Current results on volume per atom, formation energy and minimum direct gap for crystals of space group Cm that contain oxygen

I have now computed volume per atom, formation energy and minimum direct gap for 12 crystals of space group Cm that contain oxygen with PBEsol, running SIESTA, and the results are collected in the following table. Mean atomic masses follow from the formulas alone. They are not output of the calculations.

\begin{tabular}{lrrrr}
\hline
crystal & volume per atom (Å³) & formation energy (eV/atom) & mean atomic mass (u) & minimum direct gap (eV) \\
\hline
La2SiGeO7 & 15.128 & -2.95 & 45 & 4.2 \\
Sc3GaO6 & 11.475 & -3.29 & 30 & 3.7 \\
Zr2SnPb3O9 & 14.334 & -2.31 & 71 & 2.9 \\
Hf2SnPb3O9 & 14.083 & -2.36 & 83 & 2.9 \\
ScGa3O6 & 10.657 & -2.41 & 35 & 2.6 \\
Ti2SnPb3O9 & 12.849 & -2.22 & 65 & 2.6 \\
Rb3TaNb2O9 & 13.217 & -2.77 & 51 & 2.3 \\
HfSn3O8 & 14.523 & -2.10 & 55 & 1.7 \\
K2IBrO6 & 16.350 & -0.98 & 38 & 1.6 \\
AlIn3O6 & 12.878 & -1.87 & 47 & 1.6 \\
Mg3Zn2CdO6 & 12.649 & -2.04 & 34 & 1.4 \\
ZnCdSn4O6 & 17.402 & -1.21 & 62 & 1.4 \\
\hline
\end{tabular}

On the whole, a smaller minimum direct gap is mostly found in the crystals whose formation energy is higher. I note an exception in Zr2SnPb3O9 compared with Rb3TaNb2O9: its formation energy is higher (−2.31 eV/atom versus −2.77 eV/atom), while its minimum direct gap is larger (2.9 eV versus 2.3 eV). I see a further case with K2IBrO6 and Mg3Zn2CdO6: K2IBrO6 has the higher formation energy (−0.98 eV/atom, compared with −2.04 eV/atom for Mg3Zn2CdO6), but its minimum direct gap is larger, at 1.6 eV against 1.4 eV.